Calculated density of states near the Fermi level and work function of films with (100) faces

For 18 films with (100) faces, we calculated the density of states near the Fermi level and work function with r2SCAN as implemented in GPAW.

| crystal | crystal structure | film | DOS within 0.2 eV of the Fermi level (states/eV per atom) | work function (eV) |
|---|---|---|---|---|
| CoNiSi2(100) | P2_1 | 13.2 Å | 0.30 | 5.0 |
| Al5Ag(100) | C2/m | 14.0 Å | 0.37 | 4.1 |
| SrPd2As2(100) | I4/mmm | 8.7 Å | 0.37 | 3.9 |
| NiPtSi2(100) | Pmn2_1 | 7.0 Å | 0.40 | 4.9 |
| ZrTiSi3Ge(100) | C2 | 4.3 Å | 0.40 | 4.0 |
| NbAl3(100) | I4/mmm | 9.6 Å | 0.41 | 4.4 |
| SiC(100) | Pmma | 4.5 Å | 0.44 | 5.1 |
| NiAs2(100) | Pnnm | 7.1 Å | 0.46 | 5.0 |
| LuCoCuP2(100) | I-4m2 | 7.5 Å | 0.47 | 4.0 |
| Cu2As(100) | P4/nmm | 7.5 Å | 0.51 | 4.9 |
| Pt2SiGe(100) | Pmn2_1 | 3.6 Å | 0.54 | 5.0 |
| WMoC(100) | Pca2_1 | 12.1 Å | 0.55 | 4.2 |
| YRh2Si2(100) | I4/mmm | 6.0 Å | 0.56 | 4.2 |
| MoAs2(100) | C2/m | 7.9 Å | 0.62 | 4.6 |
| RhW(100) | Pmma | 13.2 Å | 0.71 | 4.8 |
| RuWO4(100) | Cmmm | 6.8 Å | 0.75 | 5.8 |
| TaWN2(100) | Imm2 | 4.3 Å | 0.80 | 4.0 |
| TiW(100) | Cmmm | 11.0 Å | 1.20 | 3.8 |

TiW(100) shows the highest density of states near the Fermi level, 1.20 states/eV per atom. At the other end, CoNiSi2(100) has the lowest density of states near the Fermi level, 0.30 states/eV per atom. For these crystals, knowing the work function says little about the density of states near the Fermi level. For the 5 crystals that contain tungsten, the mean density of states near the Fermi level is 0.80 states/eV per atom. The remaining crystals average 0.45 states/eV per atom.